This table lists the bulk modulus and volume per atom of 14 crystals that contain iron, calculated with PET-OMat-S in UPET 0.3.1. No calculation is needed for the mean atomic mass, since the formula fixes it.

<table>
<tr><th>crystal</th><th>structure</th><th>bulk modulus (GPa)</th><th>volume per atom (Å³)</th><th>mean atomic mass (u)</th></tr>
<tr><td>Fe3NiB4</td><td>Pm</td><td>257.86</td><td>7.934</td><td>34</td></tr>
<tr><td>MnFe2</td><td>Fmmm</td><td>168.40</td><td>11.231</td><td>56</td></tr>
<tr><td>MnFe2Co</td><td>P-6m2</td><td>198.12</td><td>10.253</td><td>56</td></tr>
<tr><td>Fe3Ni5</td><td>Pmm2</td><td>171.86</td><td>11.108</td><td>58</td></tr>
<tr><td>Mn3Fe3Ge2</td><td>Pmmm</td><td>195.85</td><td>11.570</td><td>60</td></tr>
<tr><td>Fe2CoNi4Pd</td><td>Pmmm</td><td>171.84</td><td>11.668</td><td>64</td></tr>
<tr><td>Fe2Co6Ni6PdPt</td><td>I-42m</td><td>176.59</td><td>11.553</td><td>70</td></tr>
<tr><td>Fe2Co2Ni3Pt</td><td>I4mm</td><td>176.11</td><td>11.719</td><td>75</td></tr>
<tr><td>FeMoAs2</td><td>Pmn2_1</td><td>135.01</td><td>15.513</td><td>75</td></tr>
<tr><td>CsFeNiAs2</td><td>I-4m2</td><td>39.24</td><td>22.362</td><td>79</td></tr>
<tr><td>Mn3FeNi7Pt5</td><td>P2</td><td>171.92</td><td>12.908</td><td>100</td></tr>
<tr><td>DyFePd4</td><td>P-6m2</td><td>128.96</td><td>17.697</td><td>107</td></tr>
<tr><td>MnFeNi3Ir3</td><td>P-4m2</td><td>163.60</td><td>12.551</td><td>108</td></tr>
<tr><td>Fe2Co2Pt3</td><td>I4mm</td><td>192.50</td><td>13.348</td><td>116</td></tr>
</table>

The highest bulk modulus in the table belongs to Fe3NiB4, at 257.86 GPa, and the lowest bulk modulus belongs to CsFeNiAs2, at 39.24 GPa. On the whole, a larger volume per atom goes along with a lower bulk modulus in this table. Fe2Co2Pt3 doesn't follow this tendency: its volume per atom is larger than that of MnFe2 (13.348 Å³ against 11.231 Å³), yet its bulk modulus is higher (192.50 GPa against 168.40 GPa).